The following table contains electronic permittivity, static permittivity and density for 9 crystals of space group Pm. The values were calculated with the unnamed code at the PBEsol level.

<table>
<tr><th>crystal</th><th>electronic relative permittivity</th><th>static relative permittivity</th><th>density (g/cm³)</th></tr>
<tr><td>ScBr2Cl</td><td>3.7</td><td>7</td><td>3.20</td></tr>
<tr><td>Mg4TeSe2S</td><td>4.9</td><td>8</td><td>3.22</td></tr>
<tr><td>Li4Cd2GeSnS8</td><td>5.1</td><td>8</td><td>3.36</td></tr>
<tr><td>HfSi3Ge2N8</td><td>5.2</td><td>11</td><td>5.15</td></tr>
<tr><td>Si2SnN4</td><td>5.3</td><td>11</td><td>4.56</td></tr>
<tr><td>Al5In3N8</td><td>5.7</td><td>10</td><td>5.03</td></tr>
<tr><td>ZrHfSi3GeN8</td><td>5.8</td><td>12</td><td>5.15</td></tr>
<tr><td>YScAlGaN4</td><td>6.4</td><td>13</td><td>4.53</td></tr>
<tr><td>Y2Au2S3O</td><td>7.6</td><td>14</td><td>6.81</td></tr>
</table>

- The static permittivity is mostly higher where the density is higher.
- Against this trend, the static permittivity of HfSi3Ge2N8 (11) is lower than that of YScAlGaN4 (13), even though the density of HfSi3Ge2N8 (5.15 g/cm³) is higher than that of YScAlGaN4 (4.53 g/cm³).
- The density ranges from 3.20 g/cm³ for ScBr2Cl to 6.81 g/cm³ for Y2Au2S3O.